## Exercise: defect formation energy, maximum shift of a host atom and outward shift of the neighbours of sulfur vacancies in crystals that contain sulfur

The table lists 15 sulfur vacancies in crystals that contain sulfur together with their defect formation energy, maximum shift of a host atom and outward shift of the neighbours. All values were calculated with PET-OMat-S in UPET 0.3.1.

\begin{tabular}{lrrrrr}
\hline
crystal & crystal structure & defect & defect formation energy (eV) & max. shift of a host atom (Å) & mean outward shift of neighbours (Å) \\
\hline
SiGe3S8 & C2 & S vacancy (site 2 of 4), cell of 23 atoms & 1.84 & 0.536 & -0.4 \\
CaSO4 & P6\_222 & S vacancy, cell of 35 atoms & 8.86 & 2.702 & -0.3 \\
CdHgSeS & R3m & S vacancy, −3\% biaxial strain in the (0001) plane, cell of 27 atoms & 1.02 & 0.842 & -0.3 \\
Cd2SeS & R3m & S vacancy (site 1 of 2), cell of 31 atoms & 2.67 & 0.798 & -0.2 \\
Ga2SeS & – & S vacancy, sheet, cell of 35 atoms & 2.82 & 0.215 & -0.2 \\
SnPb3S4 & Cmmm & S vacancy (next to 4 Pb and 2 Sn), cell of 31 atoms & 2.04 & 0.335 & -0.1 \\
MgCdS2 & P3m1 & S vacancy (next to 3 Cd and 1 Mg), cell of 35 atoms & 2.63 & 1.146 & -0.1 \\
SnPbSeS & R3m & S vacancy, cell of 27 atoms & 1.91 & 0.193 & 0.0 \\
KBiS2 & R-3m & S vacancy, cell of 27 atoms & 2.26 & 0.192 & 0.0 \\
MgZnSeS & P3m1 & S vacancy, cell of 35 atoms & 3.63 & 0.776 & 0.0 \\
Pb2SeS & R-3m & S vacancy, cell of 27 atoms & 2.10 & 0.127 & 0.0 \\
ReTeS & F-43m & S vacancy, cell of 23 atoms & 3.20 & 0.044 & 0.0 \\
WMo2S6 & – & S vacancy, sheet, cell of 35 atoms & 2.90 & 0.083 & 0.0 \\
SnS2 & – & S vacancy, sheet, cell of 35 atoms & 0.98 & 0.642 & 0.1 \\
Li6WSiS8 & P-42m & S vacancy (4-fold site), cell of 31 atoms & 1.65 & 0.602 & 0.5 \\
\hline
\end{tabular}

The defect formation energy ranges from 0.98 eV for the S vacancy in SnS2 to 8.86 eV for the S vacancy in CaSO4. So the S vacancy in CaSO4 has the highest value, and the S vacancy in SnS2 has the lowest. Now we compare the defect formation energy with the outward shift of the neighbours. In this table, no clear relation between them can be seen. Every defect in this exercise is neutral. The defect energies are taken relative to the pure elements.